### A table of maximum zone-centre phonon frequency without LO shift, elastic constant C44 and density for crystals of three elements

To get a feel for how such data can be read, we start from a table of 9 crystals of three elements. Their maximum zone-centre phonon frequency without LO shift, elastic constant C44 and density were calculated with PET-MAD-S 1.6 in UPET 0.3.1.

| crystal | structure | max. phonon at Γ, no LO shift (cm⁻¹) | C44 (GPa) | density (g/cm³) |
|---|---|---|---|---|
| Hg3Pt2Sn | R3m | 150.53 | 11 | 13.660 |
| Cu4BrCl3 | P3m1 | 260.56 | 8 | 4.580 |
| La4SbP3 | Pm-3m | 184.23 | 31 | 5.451 |
| TiTa2Si2 | P4/mbm | 473.15 | 128 | 10.119 |
| AlRuN2 | R-3m | 734.17 | 181 | 7.190 |
| VMoC | I-4m2 | 794.84 | 89 | 7.411 |
| WMoC | R3m | 623.69 | 89 | 13.170 |
| GeSnPb2 | R3m | 182.01 | 14 | 7.096 |
| LaPtSb | P-6m2 | 183.80 | 32 | 9.882 |

Reading down the column, we find that the elastic constant C44 is highest for AlRuN2, at 181 GPa, and lowest for Cu4BrCl3, at 8 GPa. There is a clear trend between the elastic constant C44 and the maximum zone-centre phonon frequency without LO shift. On the whole, the crystals with a higher elastic constant C44 also show a higher maximum zone-centre phonon frequency without LO shift. Not every pair follows the trend, however. GeSnPb2 has a higher elastic constant C44 than Cu4BrCl3, with 14 GPa compared with 8 GPa, but its maximum zone-centre phonon frequency without LO shift of 182.01 cm⁻¹ is lower than the 260.56 cm⁻¹ of Cu4BrCl3.